Calculated substitution energy and change in volume per atom of titanium-doped crystals that contain oxygen

Calculated values of the substitution energy and change in volume per atom are reported here for 6 titanium-doped crystals that contain oxygen. All calculations used PET-OMat-S as implemented in UPET.

| crystal | crystal structure | defect | substitution energy (eV) | change in volume (%) |
|---|---|---|---|---|
| HfO2 | Pca2_1 | Ti-doped, cell of 24 atoms | 2.0 | −0.873 |
| Al2GaInO6 | P-3m1 | Ti-doped, cell of 40 atoms | 0.5 | 1.306 |
| ScGaCu2O4 | P-3m1 | Ti-doped, cell of 32 atoms | −2.4 | 0.654 |
| In2CdO4 | spinel | Ti-doped, cell of 28 atoms | −3.4 | −1.338 |
| ZrO2 | P4_2/nmc | Ti-doped, cell of 24 atoms | 1.5 | −2.376 |
| ZnSnBi2O6 | R3 | Ti-doped, cell of 40 atoms | −3.5 | −2.119 |

The substitution energy and the change in volume per atom of these crystals do not appear to be related in any systematic way. The highest substitution energy in the table belongs to Ti-doped HfO2 (2.0 eV). The lowest belongs to Ti-doped ZnSnBi2O6 (−3.5 eV). The defect energies refer to neutral defects and to atoms exchanged with the pure elements.